# A table of defect formation energy and density of states near the Fermi level for oxygen vacancies

For 10 oxygen vacancies, defect formation energy and density of states near the Fermi level were computed with CP2K at the PBE level and are collected below.

```json
[
  {"crystal": "Sr2CuO3", "crystal structure": "Immm", "defect": "O vacancy (next to 2 Cu), cell of 29 atoms", "defect formation energy (eV)": 2.5, "DOS within 0.4 eV of the Fermi level (states/eV per atom)": 0.144},
  {"crystal": "TiIrO4", "crystal structure": "Cmmm", "defect": "O vacancy (next to 2 Ir and 1 Ti), cell of 23 atoms", "defect formation energy (eV)": 3.6, "DOS within 0.4 eV of the Fermi level (states/eV per atom)": 0.432},
  {"crystal": "RhIr3O8", "crystal structure": "P2/m", "defect": "O vacancy (site 2 of 4), cell of 23 atoms", "defect formation energy (eV)": 3.1, "DOS within 0.4 eV of the Fermi level (states/eV per atom)": 0.536},
  {"crystal": "ReTcO6", "crystal structure": "P4/mmm", "defect": "O vacancy (next to 2 Re), cell of 31 atoms", "defect formation energy (eV)": 3.3, "DOS within 0.4 eV of the Fermi level (states/eV per atom)": 0.322},
  {"crystal": "Ag2O", "crystal structure": "CdI2 type", "defect": "O vacancy, cell of 26 atoms", "defect formation energy (eV)": -0.5, "DOS within 0.4 eV of the Fermi level (states/eV per atom)": 0.429},
  {"crystal": "ReWO6", "crystal structure": "P4/mmm", "defect": "O vacancy (next to 2 W), cell of 31 atoms", "defect formation energy (eV)": 3.9, "DOS within 0.4 eV of the Fermi level (states/eV per atom)": 0.263},
  {"crystal": "BaCaNb2O6", "crystal structure": "Amm2", "defect": "O vacancy (6-fold site), cell of 29 atoms", "defect formation energy (eV)": 6.1, "DOS within 0.4 eV of the Fermi level (states/eV per atom)": 0.283},
  {"crystal": "Ba2ZrNbO6", "crystal structure": "P4/mmm", "defect": "O vacancy (next to 1 Nb and 1 Zr), cell of 29 atoms", "defect formation energy (eV)": 6.3, "DOS within 0.4 eV of the Fermi level (states/eV per atom)": 0.281},
  {"crystal": "Ag5Pb2O6", "crystal structure": "P-31m", "defect": "O vacancy, cell of 25 atoms", "defect formation energy (eV)": 1.7, "DOS within 0.4 eV of the Fermi level (states/eV per atom)": 0.178},
  {"crystal": "HfWO5", "crystal structure": "Pm", "defect": "O vacancy (site 3 of 5), cell of 27 atoms", "defect formation energy (eV)": 4.4, "DOS within 0.4 eV of the Fermi level (states/eV per atom)": 0.173}
]
```

Across the set, density of states near the Fermi level spans 0.144 states/eV per atom (the O vacancy in Sr2CuO3) to 0.536 states/eV per atom (the O vacancy in RhIr3O8). In this set, defect formation energy and density of states near the Fermi level appear unrelated.